Calculated net spin moment per atom and Fermi velocity of crystals of three elements

The table below lists the net spin moment per atom and Fermi velocity of 10 crystals of three elements, calculated with PBEsol in CP2K.

```
crystal,structure,net moment per atom (μB),mean Fermi velocity (×10⁵ m/s)
ZrCrN2,P4/mmm,0.75,5.6
MnNi2Sb,Heusler,0.98,4.5
Al2CoIr,P4/mmm,0.06,4.4
FePtB2,Amm2,0.33,3.6
CoNi2Cu,R-3m,0.71,3.2
VMnAs2,P-3m1,0.76,2.8
VMoN2,P3m1,0.00,2.4
TiAl2Ni,Heusler,0.00,2.0
AlFe2Mo,Heusler,0.20,1.9
Fe2PBr,R3m,0.82,1.4
```

- Knowing the net spin moment per atom of a crystal here tells you little about its Fermi velocity.
- Take the 3 crystals that contain aluminium. Their mean net spin moment per atom is 0.09 μB, against 0.62 μB for the others.
- ZrCrN2 and VMnAs2 have nearly the same net spin moment per atom (0.75 μB and 0.76 μB), but their Fermi velocity differs clearly: 5.6 ×10⁵ m/s against 2.8 ×10⁵ m/s.